### Bulk modulus, elastic constant C11 and mean nearest-neighbour distance for crystals that contain tantalum

Calculated values of bulk modulus, elastic constant C11 and mean nearest-neighbour distance are given below for 14 crystals that contain tantalum. All calculations used MACE-MPA-0+D3(BJ) and were run in MACE 0.3.16.

<table>
<tr><th>crystal</th><th>structure</th><th>bulk modulus (GPa)</th><th>C11 (GPa)</th><th>mean nearest-neighbour distance (Å)</th></tr>
<tr><td>BaLi2Ta2O7</td><td>I4/mmm</td><td>112</td><td>271.4</td><td>2.0601</td></tr>
<tr><td>TaAgN2</td><td>R-3m</td><td>175</td><td>322.2</td><td>2.0972</td></tr>
<tr><td>Li2TaNbO6</td><td>R-3</td><td>147</td><td>275.2</td><td>1.9838</td></tr>
<tr><td>TaNbAg2O6</td><td>R-3</td><td>180</td><td>288.7</td><td>2.0828</td></tr>
<tr><td>LaTaSiGeO8</td><td>I-4m2</td><td>198</td><td>359.2</td><td>1.7940</td></tr>
<tr><td>Cs2TaNbO6</td><td>P4/mmm</td><td>170</td><td>322.7</td><td>2.2381</td></tr>
<tr><td>LaTaPb2O6</td><td>R-3</td><td>114</td><td>159.5</td><td>2.1662</td></tr>
<tr><td>ScTaSi2O8</td><td>I-4m2</td><td>215</td><td>386.0</td><td>1.7100</td></tr>
<tr><td>LuTaO4</td><td>I-4m2</td><td>175</td><td>344.3</td><td>2.0140</td></tr>
<tr><td>Na2TaNbO6</td><td>P4/mmm</td><td>188</td><td>410.3</td><td>2.1498</td></tr>
<tr><td>K3TaSb2O9</td><td>P-3m1</td><td>158</td><td>302.2</td><td>2.1634</td></tr>
<tr><td>LaMg2TaO6</td><td>R-3</td><td>151</td><td>272.1</td><td>2.0506</td></tr>
<tr><td>LaTaSi2O8</td><td>I-4m2</td><td>190</td><td>343.3</td><td>1.7490</td></tr>
<tr><td>NaTaO3</td><td>R-3</td><td>84</td><td>207.0</td><td>2.0106</td></tr>
</table>

- Crystals whose elastic constant C11 is higher mostly show a higher bulk modulus as well.
- Compare Cs2TaNbO6 with TaNbAg2O6: elastic constant C11 322.7 GPa against 288.7 GPa, bulk modulus 170 GPa against 180 GPa. Here the higher elastic constant C11 comes with a lower bulk modulus, contrary to the tendency.
- For the 3 entries that contain silicon, the mean elastic constant C11 is 362.8 GPa. The remaining entries have a mean of 288.7 GPa.
- The highest elastic constant C11 belongs to Na2TaNbO6 (410.3 GPa) and the lowest to LaTaPb2O6 (159.5 GPa).